Ran 8 films that contain oxygen in VASP 6.6.1 with LAK. The table lists the resulting minimum direct gap and ionisation energy. Structures were relaxed beforehand with a different method, r2SCAN.

| crystal | crystal structure | film | minimum direct gap (eV) | ionisation energy (eV) |
|---|---|---|---|---|
| Mg5ZnO6(010) | Cmmm | 6.3 Å | 3.91 | 4.640 |
| HfO2(010) | P2_1/c | 5.2 Å | 2.17 | 4.148 |
| SnO2(001) | Fd-3m | 9.0 Å | 1.66 | 6.527 |
| MgGeO3(001) | Pnma | 7.4 Å | 2.57 | 7.052 |
| TiGeO4(010) | Cmmm | 9.8 Å | 1.31 | 7.827 |
| In2O3(0001) | R-3c | 9.7 Å | 2.09 | 6.609 |
| Al4GeO8(001) | C2/m | 7.6 Å | 2.71 | 6.903 |
| TiO2(10-11) | P6_222 | 3.9 Å | 3.10 | 7.848 |

Minimum direct gap runs from 1.31 eV for TiGeO4(010) up to 3.91 eV for Mg5ZnO6(010). No clear link between minimum direct gap and ionisation energy in this table.